For 6 crystals of the NiAs type, the Fermi velocity and lattice parameter c were calculated with r2SCAN-L in VASP and are given in the table.

```
crystal  mean Fermi velocity (×10⁵ m/s)  c (Å)
AuSn                               11.3  5.676
NbN                                 4.2  5.596
AuPb                               11.3  5.734
AuSi                                8.7  5.574
PdTe                                5.4  5.800
AlSb                                7.9  6.333
```

Among the crystals listed, the lattice parameter c is largest for AlSb at 6.333 Å and smallest for AuSi at 5.574 Å. No systematic connection between the lattice parameter c and the Fermi velocity can be made out from the values listed.